Worked example: mean nearest-neighbour distance and density of states near the Fermi level of crystals that contain iridium

We look at 13 crystals that contain iridium. The table gives their mean nearest-neighbour distance and density of states near the Fermi level. The values were calculated in VASP with PBEsol. The mean atomic mass was worked out from the formula. It is not a result of the calculations.

| crystal | structure | mean atomic mass (u) | mean nearest-neighbour distance (Å) | DOS within 0.2 eV of the Fermi level (states/eV per atom) |
|---|---|---|---|---|
| BaIr2Bi2 | I4/mmm | 188 | 2.86 | 0.58 |
| LaIr3Pb2 | P6/mmm | 188 | 2.82 | 0.54 |
| AuIr | WC type | 195 | 2.76 | 1.38 |
| NbAl2Ir | P4/mmm | 85 | 2.75 | 0.56 |
| CuIr3 | P-6m2 | 160 | 2.65 | 1.09 |
| LaIr3Ge2 | P6/mmm | 143 | 2.63 | 0.34 |
| IrMo2 | fluorite | 128 | 2.58 | 0.99 |
| NiIr2SiGe2 | P3m1 | 103 | 2.50 | 0.55 |
| PdIrSi2 | Pmm2 | 89 | 2.44 | 0.29 |
| NiIr3Si4 | Pm | 93 | 2.38 | 0.25 |
| Sr2IrO4 | I4/mmm | 62 | 2.11 | 0.52 |
| KScIrO4 | I4mm | 49 | 2.00 | 0.66 |
| Mn6NiIrN2 | P4/mmm | 61 | 1.99 | 1.23 |

The mean atomic mass and the mean nearest-neighbour distance mostly rise together. A crystal with a higher mean atomic mass usually has a larger mean nearest-neighbour distance. The trend fails for IrMo2 and NbAl2Ir. Their mean atomic mass values are 128 u and 85 u. Their mean nearest-neighbour distance values are 2.58 Å and 2.75 Å. The mean nearest-neighbour distance of IrMo2 is smaller, although its mean atomic mass is higher.